Calculated distance to the site's neighbours and change in volume per atom for bismuth-doped crystals

We calculated distance to the site's neighbours and change in volume per atom for 10 bismuth-doped crystals. The method was PET-OMAD-S, and the program was UPET.

| crystal | crystal structure | defect | mean distance to neighbours (Å) | change in volume (%) |
|---|---|---|---|---|
| SiC | P3m1 | Bi-doped, cell of 40 atoms | 2.1317 | 3.223 |
| ZnSiAs2 | I-42d | Bi-doped, cell of 32 atoms | 2.7065 | 3.054 |
| TaW2N3 | R32 | Bi-doped, +2% biaxial strain in the (0001) plane, cell of 24 atoms | 2.4283 | 2.851 |
| TiTaCN | R3m | Bi-doped, cell of 52 atoms | 2.3244 | 2.544 |
| Si4GeSn3 | P-43m | Bi-doped, cell of 32 atoms | 2.7235 | 2.436 |
| Ag | P6_3/mmc | Bi-doped, cell of 48 atoms | 2.9558 | 1.630 |
| Si2Ge2SnC | Cm | Bi-doped, cell of 36 atoms | 2.6768 | 0.910 |
| Mg3Ag2Te4 | P-43m | Bi-doped, cell of 36 atoms | 2.8419 | 0.319 |
| SnPb3Te4 | R3m | Bi-doped, cell of 32 atoms | 3.1917 | 0.225 |
| NbAu3Te4 | P-43m | Bi-doped, cell of 32 atoms | 2.7882 | -0.561 |

Sorting by the distance to the site's neighbours roughly sorts the crystals by the change in volume per atom in reverse. The tendency does not hold for Bi-doped ZnSiAs2 and Bi-doped TiTaCN. Bi-doped ZnSiAs2 has a larger distance to the site's neighbours (2.7065 Å vs. 2.3244 Å). Its change in volume per atom is nonetheless larger (3.054 % vs. 2.544 %). A further exception is Bi-doped Si4GeSn3 compared with Bi-doped Si2Ge2SnC. The distance to the site's neighbours of Bi-doped Si4GeSn3 is larger: 2.7235 Å versus 2.6768 Å. Its change in volume per atom is still larger: 2.436 % versus 0.910 %. The mean change in volume per atom is -0.006 % among the 3 crystals that contain tellurium. It is 2.378 % among the others. For the change in volume per atom, Bi-doped NbAu3Te4 marks the low end of the table and Bi-doped SiC the high end.